Here are 10 crystals that contain fluorine. For each one the table gives the minimum optical phonon frequency and minimum direct gap. These are calculated values, from PBE runs in Quantum ESPRESSO 7.5.

```
crystal	min. optical phonon at Γ (cm⁻¹)	minimum direct gap (eV)
ScF3 (ReO3 type)	133.1	6.707
LiGaF4 (P-43m)	127.4	5.553
Rb2GeF6 (P-3m1)	53.6	5.786
CaLiAlF6 (P-31c)	97.9	7.688
AgBF4 (Cmcm)	22.6	3.248
HgHF (half-Heusler)	-369.8	1.331
KInF4 (I-4m2)	-123.6	3.987
Ca3PbF8 (Pm-3m)	78.2	5.674
Li2ZrF6 (P-31m)	160.6	6.830
Ag2BrF (P4/nmm)	-48.3	1.685
```

Here minimum direct gap and minimum optical phonon frequency mostly rise together. A larger minimum direct gap usually comes with a higher minimum optical phonon frequency. Rb2GeF6 and LiGaF4 break the pattern. With 5.786 eV against 5.553 eV, Rb2GeF6 has the larger minimum direct gap. Its minimum optical phonon frequency of 53.6 cm⁻¹ is lower than the 127.4 cm⁻¹ of LiGaF4.

Some frequencies in the table are negative. By convention these are imaginary frequencies. Where one appears, the structure is not stable in this form.